The mean nearest-neighbour distance, Debye temperature and bulk modulus of crystals of space group P4/nmm

This table covers 7 crystals of space group P4/nmm. The mean nearest-neighbour distance, Debye temperature and bulk modulus shown for each were computed with PBEsol, and the runs were done in the unnamed code.

| crystal | mean nearest-neighbour distance (Å) | elastic Debye temperature (K) | bulk modulus (GPa) |
|---|---|---|---|
| KLaZrO4 | 2.162 | 381.5 | 91.14 |
| HfNbC2 | 2.232 | 645.1 | 282.04 |
| Ta2Ni3 | 2.567 | 359.4 | 234.16 |
| YMnAl | 2.667 | 320.4 | 79.30 |
| Sc2TaNbRu4 | 2.720 | 425.1 | 219.00 |
| ZrTiAg | 2.829 | 306.2 | 119.07 |
| ThSbSe | 2.995 | 234.4 | 87.69 |

The mean nearest-neighbour distance is largest for ThSbSe, with 2.995 Å, and smallest for KLaZrO4, with 2.162 Å. As a rule, the mean nearest-neighbour distance is smaller where the Debye temperature is higher, with some exceptions. The trend does not hold for Sc2TaNbRu4 and Ta2Ni3. With 425.1 K against 359.4 K, Sc2TaNbRu4 has the higher Debye temperature, and still its mean nearest-neighbour distance, at 2.720 Å, is larger than that of Ta2Ni3, at 2.567 Å.